**Maximum atomic spin moment, maximum gap near the Fermi level, change in volume per atom and distance to the site's neighbours of point defects in crystals that contain oxygen**

The following table holds calculated maximum atomic spin moment, maximum gap near the Fermi level, change in volume per atom and distance to the site's neighbours for 9 point defects in crystals that contain oxygen. The unnamed code was used with r2SCAN for all of them.

```
crystal   crystal structure                      defect  max. spin moment of an atom (μB)  max. gap near the Fermi level (eV)  change in volume (%)  mean distance to neighbours (Å)
Ba3Nb2O8               R-3m  Ge-doped, cell of 26 atoms                             0.350                                 5.0                  −1.6                             1.76
Na2MoO4              spinel   V-doped, cell of 56 atoms                             0.220                                 4.4                  −0.5                             1.72
TiAl2O5                Cmcm  Zn-doped, cell of 48 atoms                             0.251                                 3.0                   1.2                             2.03
LaAlO3                 R-3c                      25% Ru                             0.665                                 1.8                   3.9                             2.03
Ni2SiO4              spinel                     3.12% C                             1.685                                 1.3                   0.2                             1.90
In2Si2O7               C2/m  As-doped, cell of 44 atoms                             0.343                                 1.3                   3.5                             2.21
V2O5                   C2/c                     3.33% N                             0.689                                 0.9                   0.6                             1.85
In2O3                  R-3c  As-doped, cell of 40 atoms                             0.382                                 0.6                   3.9                             2.50
InCuO2                 R-3m  Hg-doped, cell of 28 atoms                             0.126                                 0.5                   1.7                             2.38
```

The maximum gap near the Fermi level ranges from 0.5 eV for Hg-doped InCuO2 to 5.0 eV for Ge-doped Ba3Nb2O8. Compare the distance to the site's neighbours with the maximum gap near the Fermi level. Where the distance to the site's neighbours is larger, the maximum gap near the Fermi level tends to be smaller.

Compare Zn-doped TiAl2O5 with V2O5 with 3.33% N. Zn-doped TiAl2O5 has a distance to the site's neighbours of 2.03 Å, V2O5 with 3.33% N one of 1.85 Å. Still, Zn-doped TiAl2O5 has a larger maximum gap near the Fermi level, with 3.0 eV against 0.9 eV. Split the table into two groups. The 3 crystals that contain indium have a mean maximum gap near the Fermi level of 0.8 eV. The rest have a mean of 2.7 eV.